Data set of outward shift of the neighbours, defect formation energy and maximum shift of a host atom for point defects in crystals that contain zirconium

Each row of the table is one of 15 point defects in crystals that contain zirconium, and the columns give the outward shift of the neighbours, defect formation energy and maximum shift of a host atom. All values come from calculations with PET-OMAD-S, run in UPET.

| crystal | crystal structure | defect | mean outward shift of neighbours (Å) | defect formation energy (eV) | max. shift of a host atom (Å) |
|---|---|---|---|---|---|
| Zr3NbC4 | R-3m | Nb-on-Zr antisite (site 2 of 2), cell of 32 atoms | -0.05 | 0.3 | 0.05 |
| ZrSnTe4 | – | Te vacancy (next to 1 Sn and 2 Zr), sheet, cell of 35 atoms | 0.56 | 0.7 | 0.63 |
| Zr4TiC5 | C2/m | C vacancy (next to 1 Ti and 5 Zr), cell of 29 atoms | 0.10 | 1.0 | 0.17 |
| Zr3HfC4 | P4/mmm | C vacancy (next to 6 Zr), cell of 31 atoms | 0.07 | 1.3 | 0.09 |
| Zr2HfTiO8 | I-42m | Ti-on-Zr antisite, cell of 24 atoms | -0.18 | 1.4 | 0.23 |
| ZrSi2 | Cmcm | Zr vacancy, cell of 29 atoms | -0.10 | 1.6 | 0.17 |
| Zr2HfCN2 | Immm | C vacancy, cell of 29 atoms | 0.07 | 1.9 | 0.08 |
| Zr2Al3Au | R-3m | Au vacancy, cell of 47 atoms | -0.07 | 2.8 | 0.08 |
| ZrSnSe2S2 | Cm | Sn-on-Zr antisite (site 2 of 2), cell of 24 atoms | 0.02 | 3.1 | 0.12 |
| Zr2HfN3 | I4/mmm | N vacancy (next to 1 Hf and 5 Zr), cell of 29 atoms | 0.05 | 3.3 | 0.09 |
| YZrCl2 | – | Cl vacancy (next to 3 Y), sheet, cell of 35 atoms | 0.05 | 3.4 | 0.06 |
| Zr2Rh | I4/mcm | Zr-on-Rh antisite, cell of 24 atoms | 0.08 | 3.6 | 0.09 |
| SrZrAs2 | R-3m | Sr vacancy, cell of 27 atoms | -0.03 | 4.0 | 0.07 |
| ZrHfC2 | Pmmn | Zr vacancy, cell of 31 atoms | 0.10 | 9.2 | 0.10 |
| ZrHf5C6 | C2/m | Hf vacancy (site 1 of 3), cell of 23 atoms | 0.10 | 9.6 | 0.10 |

Comparing the outward shift of the neighbours with the maximum shift of a host atom across the table, no clear pattern appears. The Te vacancy in ZrSnTe4 has the largest outward shift of the neighbours in this set, 0.56 Å, while the Ti-on-Zr antisite in Zr2HfTiO8 has the smallest, -0.18 Å. The energies listed are for neutral defects. Atoms added or removed are exchanged with the pure elements.